**Table of maximum shift of a host atom and maximum gap near the Fermi level for point defects in crystals that contain germanium**

The table lists the maximum shift of a host atom and maximum gap near the Fermi level of 10 point defects in crystals that contain germanium, calculated with rVV10 in the unnamed code.

```
crystal      crystal structure                                                     defect  max. shift of a host atom (Å)  max. gap near the Fermi level (eV)
MgGe2Br6                 P-3m1                               Ge vacancy, cell of 35 atoms                          0.333                               1.677
GeBiSb3Te7                P3m1                          Ge interstitial, cell of 37 atoms                          0.394                               0.250
GeSnO2                  P4/nmm                 O vacancy (next to 4 Ge), cell of 31 atoms                          0.049                               0.419
GeSb2Te2S2                 R3m           Sb-on-S antisite (6-fold site), cell of 28 atoms                          0.286                               0.349
Ge3SnTe2Se2                 Pm                           O interstitial, cell of 33 atoms                          0.997                               0.495
GeBi2Te4                  R-3m                        Bi-on-Ge antisite, cell of 28 atoms                          0.178                               0.372
ScGe2SbTe5                P3m1                               Sc vacancy, cell of 35 atoms                          0.759                               0.333
Ge2Sb2Te5                P-3m1                          Ge interstitial, cell of 37 atoms                          0.310                               0.367
MgGeSn2O4                   Pm  O vacancy (next to 1 Ge, 2 Mg and 1 Sn), cell of 31 atoms                          0.228                               0.519
GeBiSbTe4                  R3m                        Bi-on-Sb antisite, cell of 28 atoms                          0.098                               0.327
```

We saw no clear link between the maximum shift of a host atom and the maximum gap near the Fermi level of these crystals. The O interstitial in Ge3SnTe2Se2 had the largest maximum shift of a host atom, 0.997 Å, and the O vacancy in GeSnO2 the smallest, 0.049 Å.